## Bulk modulus, volume per atom, shear modulus and minimum direct gap of crystals with the zinc-blende structure

The table below lists the bulk modulus, volume per atom, shear modulus and minimum direct gap of 11 crystals with the zinc-blende structure, calculated with LDA in Quantum ESPRESSO 7.5.

| crystal | bulk modulus (GPa) | volume per atom (Å³) | shear modulus (GPa) | minimum direct gap (eV) |
|---|---|---|---|---|
| NaF | 42.28 | 15.48 | 5.87 | 5.46 |
| BeSe | 84.07 | 16.43 | 56.52 | 4.42 |
| BP | 175.22 | 11.34 | 168.32 | 3.42 |
| BAs | 147.36 | 13.37 | 132.53 | 3.29 |
| BSb | 110.98 | 17.47 | 90.22 | 2.92 |
| GaN | 202.05 | 11.08 | 111.04 | 1.94 |
| SiGe | 86.01 | 20.75 | 59.55 | 1.72 |
| ZnSe | 72.43 | 21.53 | 30.94 | 1.25 |
| ZnO | 162.85 | 11.36 | 40.39 | 0.70 |
| CdSe | 58.14 | 27.22 | 16.34 | 0.36 |
| TiC | 183.13 | 12.55 | 33.43 | 0.30 |

BP came out with the highest shear modulus, 168.32 GPa, while NaF had the lowest shear modulus, 5.87 GPa. On the whole, the shear modulus tended to be higher where the bulk modulus was higher.

TiC and BSb went against the tendency. The bulk modulus was higher for TiC (183.13 GPa) than for BSb (110.98 GPa), while the shear modulus of TiC (33.43 GPa) was lower than that of BSb (90.22 GPa). We split the table into the 3 crystals that contain boron and the rest. Their mean shear moduli were 130.36 GPa and 44.26 GPa. In the series BP 168.32 GPa, BAs 132.53 GPa, BSb 90.22 GPa, where one element moved down its group, the shear modulus decreased at every step.